Films that contain germanium: calculated surface energy and work function

Listed below are 9 films that contain germanium, each with its surface energy and work function as calculated with PBE in CP2K 2026.2.

```
crystal	crystal structure	film	surface energy (J/m²)	work function (eV)
Re2SiGe(100)	P2_1	9.7 Å	1.867	4.585
GeSiC2(11-20)	R3m	6.4 Å	1.826	4.867
PdPtSiGe(010)	Pmc2_1	18.5 Å	1.694	4.777
Co2SiGe(100)	P2_1	13.6 Å	1.416	4.479
Pd2Pt4Ge3(010)	Amm2	5.8 Å	1.325	4.739
NiRuGe2(100)	P2_1	4.7 Å	1.324	4.585
V2WGe6(001)	C222	19.9 Å	1.284	4.335
Ti2SiGe(110)	P2/m	6.8 Å	1.244	4.216
Ge3C(11-20)	R3m	5.5 Å	0.643	4.567
```

Broadly, the surface energy and the work function move in the same direction: the higher the one, the larger the other, with some exceptions. One exception is Re2SiGe(100): its surface energy is higher than that of PdPtSiGe(010) (1.867 J/m² against 1.694 J/m²), yet its work function, 4.585 eV, is smaller than that of PdPtSiGe(010), 4.777 eV. For the 5 crystals that contain silicon, the surface energy averages 1.609 J/m², whereas the other crystals average 1.144 J/m².